### Calculated density, formation energy and mean nearest-neighbour distance of crystals that contain tantalum

Calculated values of density, formation energy and mean nearest-neighbour distance are tabulated for 9 crystals that contain tantalum. The method is PET-OMAD-S and the program UPET. The mean atomic mass is not a calculated result. It follows from the formula.

```
crystal              mean atomic mass (u)  density (g/cm³)  formation energy (eV/atom)  mean nearest-neighbour distance (Å)
Ta2N (I4_1/amd)                       125             15.9                     -0.9774                                2.104
Ta2Nb2CN3 (I4/mmm)                     75             11.7                     -1.0475                                2.159
HfTa2Nb2N5 (I4/mmm)                    80             12.4                     -1.3183                                2.181
Ta3AlC2 (P6_3/mmc)                     99             12.6                     -0.6248                                2.289
ScTaPb2S6 (Fm-3m)                      83              6.1                     -0.8241                                2.598
Hf2TaNbSi4 (Pmmm)                      93              9.5                     -0.4292                                2.611
TaMo4 (I4/m)                          113             11.9                     -0.0870                                2.722
TaW (Cmme)                            182             18.2                     -0.0246                                2.741
TaAl (P4/mmm)                         104             10.6                     -0.2281                                2.803
```

There is a general tendency for the mean nearest-neighbour distance to increase with the formation energy. The tendency does not hold for Ta2N and HfTa2Nb2N5. Although Ta2N has the higher formation energy of the two (-0.9774 eV/atom, -1.3183 eV/atom), its mean nearest-neighbour distance of 2.104 Å is smaller than the 2.181 Å of HfTa2Nb2N5.